# Comparison of crystals that contain manganese by net spin moments per atom

Runs with PBE in GPAW give the net spin moments per atom of 13 crystals that contain manganese shown below. These calculations use structures relaxed earlier with PBEsol. Unlike the other values, the mean atomic mass follows directly from the formula.

| crystal | mean atomic mass (u) | net moment per atom (μB) |
|---|---|---|
| MnSe (rock salt) | 67 | 0.000 |
| MnZn2Au (P4/mmm) | 96 | 0.652 |
| MnRh (CsCl type) | 79 | 2.017 |
| MnTe (Cmcm) | 91 | 0.000 |
| MnFeGe4 (I422) | 67 | 0.409 |
| MnCoNiPt (P4mm) | 92 | 1.555 |
| MnZnTe2 (P-4m2) | 94 | 0.000 |
| MnW2Si (Heusler) | 113 | 0.382 |
| Mn3CuN (Pm-3m) | 48 | 0.986 |
| MnPtTe2 (Pmma) | 126 | 0.779 |
| MnAlFePt (F-43m) | 83 | 1.012 |
| Mn3Fe3Sn2 (P4mm) | 71 | 1.618 |
| MnPdSi (P-62m) | 63 | 0.855 |

In this set, mean atomic masses do not follow net spin moments per atom in any clear way. Of the crystals listed, 3 contain tellurium. Their mean net spin moment per atom is 0.260 μB, that of the others 0.949 μB.